# Calculated Young's modulus and minimum direct gap of crystals of two elements

This entry covers 10 crystals of two elements. Their Young's modulus and minimum direct gap were calculated with AM05, using VASP 6.6.1.

```
crystal     structure  Young's modulus (GPa)  minimum direct gap (eV)
AlN          P6_3/mmc                 312.11                    3.421
CdSe      zinc blende                  43.82                    0.559
AlCl3            R-3c                  75.28                    3.359
Y2Se3           P-3m1                  37.02                    1.537
AlSb         wurtzite                  72.44                    0.977
BeSe      zinc blende                 130.88                    4.312
GaAs      zinc blende                 107.32                    0.457
SiGe             R-3m                 136.42                    0.465
Rb2O     antifluorite                  23.44                    2.186
SiO2           P3_221                  84.94                    6.131
```

The highest Young's modulus here is 312.11 GPa, for AlN. The lowest is 23.44 GPa, for Rb2O. Knowing the minimum direct gap of a crystal in this table says little about its Young's modulus. AlN and AlCl3 are close in minimum direct gap: 3.421 eV and 3.359 eV. In Young's modulus they are far apart: 312.11 GPa and 75.28 GPa.